Crystals that contain scandium, with calculated volume per atom and density

Below are 11 crystals that contain scandium. For each, the table gives volume per atom and density as calculated with PBE in VASP 6.6.1.

| crystal | volume per atom (Å³) | density (g/cm³) |
|---|---|---|
| ScPt (CsCl type) | 18.1 | 11.04 |
| Sc4BP3 (P2/m) | 17.5 | 3.37 |
| Sc2BF2 (P1) | 17.7 | 2.61 |
| Sc3C (P-6m2) | 19.5 | 3.13 |
| ScAs4 (Cmmm) | 21.7 | 5.28 |
| ScSi3 (P4mm) | 16.1 | 3.34 |
| Sc4Ta (P-43m) | 25.3 | 4.73 |
| Sc5SbSe2 (P-6m2) | 43.2 | 2.42 |
| ScH5 (P6/mmm) | 6.6 | 2.09 |
| NaSc (Fd-3m) | 28.8 | 1.96 |
| Sc2GaAs3 (R-3m) | 20.7 | 5.15 |

Sorting by density does not put the volume per atom in any clear order. For density: take the mean atomic mass in u, divide by the volume per atom in Å³, and multiply by 1.6605. The result is in g/cm³. For volume per atom, the top value is 43.2 Å³, for Sc5SbSe2. The bottom value is 6.6 Å³, for ScH5.